For 11 crystals that contain boron, the table reports the density and volume per atom. These are calculated values: VASP 6.6.1 was used with PBE throughout. Unlike the other columns, the mean atomic mass was not calculated but taken from the formula of each crystal.

```
crystal  structure  density (g/cm³)  volume per atom (Å³)  mean atomic mass (u)
Ru3B         Pm-3n            10.44                 12.49                    79
HfB       P6_3/mmc             9.10                 17.28                    95
InB           R-3m             6.65                 15.69                    63
YbB6         Pm-3m             5.64                 10.00                    34
Pr2B     CdI2 type             5.63                 28.78                    98
AlB2As3      P-3m1             5.09                 14.86                    46
Al3BSb2     Cmc2_1             3.90                 23.78                    56
Al3BN2        Cmmm             3.00                 11.06                    20
BN           Pm-3n             2.82                  7.30                    12
B2N          Pn-3m             2.68                  7.37                    12
NaB4          P3m1             2.02                 10.91                    13
```

The density ranges from 2.02 g/cm³ for NaB4 to 10.44 g/cm³ for Ru3B. There is a tendency, with some exceptions, for the mean atomic mass to be higher in crystals where the density is higher. Not every pair follows the trend. Ru3B, whose density is higher than that of Pr2B (10.44 g/cm³ versus 5.63 g/cm³), has a mean atomic mass of 79 u, which is lower than the 98 u found for Pr2B. The lower density of Pr2B comes from the space its atoms take up. The volume per atom is 28.78 Å³, against 12.49 Å³ for Ru3B, which more than offsets the heavier atoms. YbB6 and Pr2B have nearly the same density (5.64 g/cm³ and 5.63 g/cm³), but clearly different values of the mean atomic mass: 34 u and 98 u.